**Data on films that contain zirconium: surface energy and mean nearest-neighbour distance**

Each of the 16 films that contain zirconium below appears with its surface energy and mean nearest-neighbour distance, computed with PBE in GPAW.

| crystal | crystal structure | film | surface energy (J/m²) | mean nearest-neighbour distance (Å) |
|---|---|---|---|---|
| ZrMoTe8(100) | P422 | 13.1 Å | 0.2 | 2.8596 |
| BaZrS3(001) | Pnma | 10.6 Å | 0.5 | 2.6125 |
| ZrGeO4(100) | I-4m2 | 7.7 Å | 0.8 | 1.8814 |
| Sr2ZrHfO6(001) | P2_1/c | 5.9 Å | 1.0 | 2.0915 |
| ZrNiGe2(100) | Pmn2_1 | 7.9 Å | 1.2 | 2.4996 |
| LuZrSb(100) | I4/mmm | 4.3 Å | 1.3 | 3.0307 |
| ZrGa3(100) | I4/mmm | 3.9 Å | 1.4 | 2.6705 |
| ZrNiSi2(100) | Pmn2_1 | 3.9 Å | 1.5 | 2.4281 |
| Zr2Ni(101) | I4/mcm | 10.2 Å | 1.8 | 2.6393 |
| ZrTiSi4(110) | F222 | 8.6 Å | 2.0 | 2.5459 |
| ZrGe(100) | Pnma | 10.6 Å | 2.0 | 2.6867 |
| ZrO2(010) | P2_1/c | 7.9 Å | 2.2 | 2.0212 |
| ZrPtSi(010) | Pnma | 7.8 Å | 2.2 | 2.5401 |
| ZrTiSi2(010) | Pmc2_1 | 15.5 Å | 2.3 | 2.5346 |
| ZrBeSi(11-20) | P6_3/mmc | 7.4 Å | 2.3 | 2.3689 |
| ZrTa2C3(001) | Immm | 19.3 Å | 3.7 | 2.2316 |

Among these crystals, the highest surface energy belongs to ZrTa2C3(001), at 3.7 J/m², and the lowest to ZrMoTe8(100), at 0.2 J/m². No clear connection between mean nearest-neighbour distance and surface energy appears in these data.